For 11 crystals of space group P2_1/c, the minimum direct gap, effective hole mass, formation energy and density given here were computed with PBE, using VASP.

| crystal | minimum direct gap (eV) | hole mass (mₑ) | formation energy (eV/atom) | density (g/cm³) |
|---|---|---|---|---|
| CdP2 | 0.5 | 0.3 | −0.1365 | 4.0 |
| SnPTe3 | 0.6 | 1.2 | −0.0298 | 5.5 |
| LaAgTeSe | 0.7 | 0.3 | −1.2222 | 6.9 |
| SnPSe3 | 1.4 | 0.8 | −0.2520 | 4.7 |
| Ca2Bi2O5 | 2.1 | 0.9 | −1.9777 | 6.4 |
| NbAlO4 | 2.2 | 1.6 | −2.5966 | 5.3 |
| Pb2Bi2O5 | 2.3 | 1.2 | −1.0939 | 8.9 |
| TiO2 | 2.4 | 1.0 | −3.0084 | 4.4 |
| HfGeO4 | 2.4 | 1.9 | −2.5131 | 7.8 |
| HfSiO4 | 3.1 | 2.2 | −2.9537 | 7.4 |
| ScTaO4 | 3.7 | 1.4 | −3.1900 | 6.7 |

As a rule, though with exceptions, a crystal whose formation energy is higher has a smaller minimum direct gap. Compare Pb2Bi2O5 with Ca2Bi2O5. The former has the higher formation energy, −1.0939 eV/atom against −1.9777 eV/atom, but its minimum direct gap is larger, 2.3 eV against 2.1 eV. Separating out the 7 crystals that contain oxygen gives a mean minimum direct gap of 2.6 eV for that group and 0.8 eV for the remainder. Of the crystals in the table, ScTaO4 has the largest minimum direct gap, at 3.7 eV, and CdP2 has the smallest, at 0.5 eV.